**Effective electron mass, effective hole mass and formation energy across a set of crystals of three elements**

Using VASP with r2SCAN, the effective electron mass, effective hole mass and formation energy were calculated for 14 crystals of three elements, and the results are gathered in the table.

```json
[
  {"crystal": "Ga3InAs4", "structure": "P-43m", "electron mass (mₑ)": 0.035, "hole mass (mₑ)": 0.1, "formation energy (eV/atom)": -0.4202},
  {"crystal": "Al4GaSb5", "structure": "Imm2", "electron mass (mₑ)": 0.177, "hole mass (mₑ)": 0.2, "formation energy (eV/atom)": -0.2474},
  {"crystal": "AlGa2As3", "structure": "Cc", "electron mass (mₑ)": 0.174, "hole mass (mₑ)": 0.2, "formation energy (eV/atom)": -0.5040},
  {"crystal": "B5As4P", "structure": "R3m", "electron mass (mₑ)": 0.299, "hole mass (mₑ)": 0.2, "formation energy (eV/atom)": -0.1715},
  {"crystal": "Zn5Te4Se", "structure": "I-4m2", "electron mass (mₑ)": 0.117, "hole mass (mₑ)": 0.3, "formation energy (eV/atom)": -0.6095},
  {"crystal": "TaInPt", "structure": "half-Heusler", "electron mass (mₑ)": 0.231, "hole mass (mₑ)": 0.3, "formation energy (eV/atom)": -0.5064},
  {"crystal": "HgPbSe2", "structure": "I4/mcm", "electron mass (mₑ)": 0.238, "hole mass (mₑ)": 0.4, "formation energy (eV/atom)": -0.3204},
  {"crystal": "Y2Mg3Sb4", "structure": "P-43m", "electron mass (mₑ)": 0.424, "hole mass (mₑ)": 0.4, "formation energy (eV/atom)": -0.6755},
  {"crystal": "TlAgTe", "structure": "P4/nmm", "electron mass (mₑ)": 0.181, "hole mass (mₑ)": 0.4, "formation energy (eV/atom)": -0.2534},
  {"crystal": "Ga5BN6", "structure": "R3", "electron mass (mₑ)": 0.230, "hole mass (mₑ)": 0.6, "formation energy (eV/atom)": -0.6574},
  {"crystal": "Ga2CdS4", "structure": "Ama2", "electron mass (mₑ)": 0.248, "hole mass (mₑ)": 0.6, "formation energy (eV/atom)": -0.7918},
  {"crystal": "Ca2SiO4", "structure": "I4/mmm", "electron mass (mₑ)": 0.623, "hole mass (mₑ)": 1.1, "formation energy (eV/atom)": -3.2052},
  {"crystal": "Ba3SrS6", "structure": "Imm2", "electron mass (mₑ)": 0.657, "hole mass (mₑ)": 1.1, "formation energy (eV/atom)": -1.9168},
  {"crystal": "Si2SnO6", "structure": "C222", "electron mass (mₑ)": 0.619, "hole mass (mₑ)": 2.0, "formation energy (eV/atom)": -2.4922}
]
```

At one end of the range sits Ba3SrS6, with an effective electron mass of 0.657 mₑ. At the other end is Ga3InAs4, with 0.035 mₑ. Broadly, crystals with a larger effective hole mass also tend to have a larger effective electron mass. TlAgTe does not fit this tendency: its effective hole mass is larger than that of B5As4P (0.4 mₑ against 0.2 mₑ), yet its effective electron mass is smaller (0.181 mₑ against 0.299 mₑ). A similar case is Ga5BN6 compared with Y2Mg3Sb4. Although the effective hole mass of Ga5BN6 is larger (0.6 mₑ versus 0.4 mₑ), its effective electron mass is smaller, at 0.230 mₑ compared with 0.424 mₑ. The 5 crystals that contain gallium have a mean effective electron mass of 0.173 mₑ, compared with 0.377 mₑ for the rest.